This table gives calculated values of the effective hole mass and formation energy for 8 crystals of 5 elements. The calculations were carried out with rVV10 in the unnamed code.

| crystal | hole mass (mₑ) | formation energy (eV/atom) |
|---|---|---|
| HgH4C3NCl2 (P-1) | 1.3 | -0.3060 |
| TeH5C9ClO (P-1) | 2.6 | -0.1300 |
| Ge2Pb2TeSe2S (Pm) | 0.3 | -0.3309 |
| ZnH10C10N2F4 (P2_1/c) | 4.0 | -0.5714 |
| CuH12C4Br2N20 (P4nc) | 1.1 | -0.0064 |
| GeSnBi2Sb2S8 (R3m) | 0.7 | -0.4531 |
| H5C9SClO (P-1) | 5.6 | -0.1968 |
| GeSn2Pb5Te2Se6 (Cm) | 0.4 | -0.4170 |

In this table, the formation energy and the effective hole mass show no clear relation to each other. The 3 crystals that contain germanium have a mean effective hole mass of 0.5 mₑ, compared with 2.9 mₑ for the others.